**The band gap, electron affinity and ionisation energy of films that contain arsenic**

The table lists the band gap, electron affinity and ionisation energy of 21 films that contain arsenic, calculated with HSE06@PBE in GPAW. The structures used here were obtained from an earlier relaxation with r2SCAN.

\begin{tabular}{lrrrrr}
\hline
crystal & crystal structure & film & band gap (eV) & electron affinity (eV) & ionisation energy (eV) \\
\hline
AlAs(110) & zinc blende & 6.1 Å & 0.982 & 4.78 & 5.760 \\
AlGa4As5(010) & Cm & 6.0 Å & 0.943 & 4.56 & 5.498 \\
BeSiAs2(110) & I-42d & 15.1 Å & 1.036 & 4.47 & 5.505 \\
BAs(110) & zinc blende & 22.0 Å & 1.040 & 4.37 & 5.413 \\
Al2Ga2AsP3(010) & Cm & 9.8 Å & 1.643 & 4.20 & 5.838 \\
In3AsP2(010) & Imm2 & 18.9 Å & 1.189 & 4.19 & 5.381 \\
AlGa3As3P(010) & Cm & 9.9 Å & 1.453 & 4.06 & 5.513 \\
ZnSnAsP(010) & Cc & 4.1 Å & 1.644 & 3.99 & 5.638 \\
Ga6As5P(010) & Cm & 17.9 Å & 1.514 & 3.77 & 5.287 \\
Ga2InAs2P(100) & Imm2 & 8.1 Å & 1.825 & 3.66 & 5.486 \\
AlInAs2(11-20) & R3m & 8.4 Å & 1.860 & 3.65 & 5.513 \\
Al2B3As5(100) & C2 & 8.2 Å & 1.246 & 3.63 & 4.873 \\
Al2AsP(110) & Pmn2\_1 & 13.6 Å & 2.327 & 3.57 & 5.900 \\
AlGa2As3(110) & Cmc2\_1 & 11.8 Å & 1.950 & 3.54 & 5.493 \\
Al6SbAs3P2(010) & Cm & 18.2 Å & 1.975 & 3.51 & 5.481 \\
Tl3AsSe2S(010) & Cm & 14.4 Å & 1.609 & 3.42 & 5.034 \\
Al4SbAs3(010) & Cm & 4.1 Å & 2.505 & 3.41 & 5.914 \\
GaAlAs2(11-20) & R3m & 4.0 Å & 2.469 & 3.39 & 5.857 \\
AlInAsP(11-20) & P3m1 & 4.1 Å & 2.733 & 3.35 & 6.084 \\
CsAsF6(11-20) & R-3 & 3.7 Å & 8.346 & 2.49 & 10.834 \\
CaBe2As2(11-20) & P-3m1 & 3.9 Å & 2.777 & 2.06 & 4.842 \\
\hline
\end{tabular}

At the extremes of band gap lie CsAsF6(11-20), with 8.346 eV, and AlGa4As5(010), with 0.943 eV. Crystals with a larger electron affinity tend to have a smaller band gap. Al2Ga2AsP3(010) departs from this trend: its electron affinity of 4.20 eV exceeds the 3.63 eV of Al2B3As5(100), yet its band gap of 1.643 eV is larger than the 1.246 eV of Al2B3As5(100).